Crystals that contain lithium: longitudinal speed of sound, volume per atom, Poisson's ratio and Young's modulus

For 9 crystals that contain lithium, the table gives the longitudinal speed of sound, volume per atom, Poisson's ratio and Young's modulus as calculated with PBE in Quantum ESPRESSO.

\begin{tabular}{lrrrrr}
\hline
crystal & structure & longitudinal speed of sound (km/s) & volume per atom (Å³) & Poisson's ratio & Young's modulus (GPa) \\
\hline
LiNi3C & Pm-3m & 6.2 & 10.587 & 0.3556 & 140.8 \\
NaLi2C3N3O3 & Cm & 3.9 & 12.698 & 0.3529 & 16.9 \\
Li3Cu & Cu3Au type & 4.3 & 15.134 & 0.3041 & 31.7 \\
NaLiMgC2O6 & R3 & 6.0 & 10.739 & 0.2525 & 73.8 \\
NaLiNb2O4 & P-3m1 & 7.1 & 10.422 & 0.2336 & 241.6 \\
Li4HCl3 & Pm-3m & 5.8 & 15.629 & 0.2164 & 53.6 \\
LiSiGeN3 & Cm & 8.4 & 10.650 & 0.2078 & 244.2 \\
Li2TaSbO6 & R3 & 6.5 & 10.745 & 0.2033 & 241.8 \\
Li2Se & antifluorite & 4.9 & 18.001 & 0.1897 & 62.8 \\
\hline
\end{tabular}

At the top of the range for volume per atom stands Li2Se with 18.001 Å³. At the bottom stands NaLiNb2O4 with 10.422 Å³. The table shows a tendency for volume per atom to fall where longitudinal speed of sound rises. One departure is seen for Li4HCl3, whose longitudinal speed of sound of 5.8 km/s is higher than the 3.9 km/s of NaLi2C3N3O3, while its volume per atom of 15.629 Å³ is larger than the 12.698 Å³ of NaLi2C3N3O3. A mean volume per atom of 11.151 Å³ holds for the 4 crystals that contain oxygen, against 14.000 Å³ for the remaining ones.